Crystals that contain titanium: mean nearest-neighbour distance and Young's modulus

The mean nearest-neighbour distance and Young's modulus given here for 17 crystals that contain titanium are results of PET-OMAD-S calculations carried out with UPET.

| crystal | mean nearest-neighbour distance (Å) | Young's modulus (GPa) |
|---|---|---|
| ZrTiO4 (I4_1/amd) | 1.85 | 150.64 |
| HfTiN2 (P4/nmm) | 2.10 | 371.94 |
| Ti4NbN5 (C2/m) | 2.10 | 379.48 |
| Ti3CN2 (P-3m1) | 2.10 | 431.10 |
| Ti2CN (P4/mmm) | 2.12 | 431.97 |
| Hf3Ti4N7 (C2/m) | 2.14 | 379.66 |
| Ti3NbC4 (Pm-3m) | 2.17 | 403.21 |
| TiMoS4 (Cmmm) | 2.36 | 102.58 |
| Ti2NbVSi8 (Amm2) | 2.47 | 223.79 |
| ZrTiSi2 (P-6m2) | 2.53 | 167.34 |
| TiNbSi4 (F222) | 2.54 | 268.23 |
| TiCu (Pnma) | 2.54 | 124.84 |
| Ti4AlCu3 (I4/mmm) | 2.71 | 92.04 |
| TiTaAl5W (P4/mmm) | 2.74 | 179.15 |
| Ti2AlGa (Pmmm) | 2.76 | 156.33 |
| Ti3Ta2 (P3m1) | 2.87 | 67.85 |
| Sc7Ti (P-6m2) | 3.08 | 77.63 |

The highest Young's modulus in the table is found for Ti2CN (431.97 GPa), the lowest for Ti3Ta2 (67.85 GPa). Where the mean nearest-neighbour distance is larger, the Young's modulus is usually lower. An exception is Ti3NbC4: its mean nearest-neighbour distance is larger than that of ZrTiO4 (2.17 Å against 1.85 Å), yet its Young's modulus is higher (403.21 GPa against 150.64 GPa). The mean Young's modulus is 398.83 GPa for the 5 crystals that contain nitrogen and 167.80 GPa for all others in the table.